# Calculated mean nearest-neighbour distance, minimum direct gap and density of crystals that contain indium

This table contains 17 crystals that contain indium. Their mean nearest-neighbour distance, minimum direct gap and density were computed with PBE+rVV10L in VASP 6.6.1. The mean atomic mass follows from the composition and is therefore not a calculated result.

```
crystal         structure  mean nearest-neighbour distance (Å)  minimum direct gap (eV)  mean atomic mass (u)  density (g/cm³)
InAlN2               P3m1                                1.963                     0.85                 42.45              5.4
Al3InN4             Pm-3m                                2.139                     3.09                 31.47              5.3
InBSbP                R3m                                2.202                     0.55                 69.59              5.2
La2LuInO6              R3                                2.234                     3.56                 66.36              7.1
YAlInN3              P3m1                                2.250                     1.90                 45.45              6.3
Sc2InN3             P-3m1                                2.267                     2.09                 41.13              5.7
Sc3InN4             Pm-3m                                2.279                     0.70                 38.21              5.4
YGaInN3              P3m1                                2.288                     1.23                 52.58              7.0
YScInN3              P3m1                                2.325                     2.02                 48.45              6.2
Al5Ga2InSb2As6         Pm                                2.509                     0.48                 67.64              4.4
Ga3InSe4             P3m1                                2.527                     0.58                 79.98              5.0
LiLu4InS8           F-43m                                2.531                     0.82                 77.01              5.4
LiInSe2            Pna2_1                                2.561                     1.60                 69.93              4.4
InP              wurtzite                                2.566                     0.54                 72.90              4.6
Ga3InTe4             P3m1                                2.645                     0.27                104.30              5.4
LiInSe2              R-3m                                2.785                     1.00                 69.93              5.4
NaInSe2              R-3m                                2.850                     1.16                 73.94              5.0
```

Crystals with a higher mean atomic mass tend to have a larger mean nearest-neighbour distance as well. The tendency is not followed by Ga3InSe4 and LiInSe2 (R-3m). Although the mean atomic mass of Ga3InSe4 is higher (79.98 u against 69.93 u), its mean nearest-neighbour distance is smaller than that of LiInSe2 (R-3m) (2.527 Å against 2.785 Å). InBSbP and LiInSe2 (R-3m) are nearly alike in mean atomic mass (69.59 u and 69.93 u) yet differ clearly in mean nearest-neighbour distance (2.202 Å and 2.785 Å).